Minimum direct gaps in crystals that contain aluminium

Using ABINIT and PBEsol, I worked out the minimum direct gaps of 7 crystals that contain aluminium. The results are gathered in the table. All structures were first relaxed with r2SCAN, and the calculations start from those. Unlike the other values, the mean atomic mass comes straight from the chemical formula.

```
crystal             mean atomic mass (u)  minimum direct gap (eV)
Al2Ga3InAs6 (P3m1)                    69                      0.2
K2NaAlF6 (Fm-3m)                      24                      7.1
Y3AlInN5 (Cm)                         48                      1.9
AlIn2AsP2 (P3m1)                      66                      0.6
Sc3AlInN5 (Cm)                        35                      1.4
Cs2NaAlF6 (Fm-3m)                     43                      7.0
InAlN2 (P-6m2)                        42                      1.3
```

- Crystals with a larger minimum direct gap mostly turn out to have a lower mean atomic mass.
- The tendency does not hold for Y3AlInN5 compared with InAlN2. Although the minimum direct gap of Y3AlInN5 is larger (1.9 eV against 1.3 eV), its mean atomic mass, 48 u, is higher than the 42 u of InAlN2.
- The minimum direct gaps range from 0.2 eV for Al2Ga3InAs6 up to 7.1 eV for K2NaAlF6.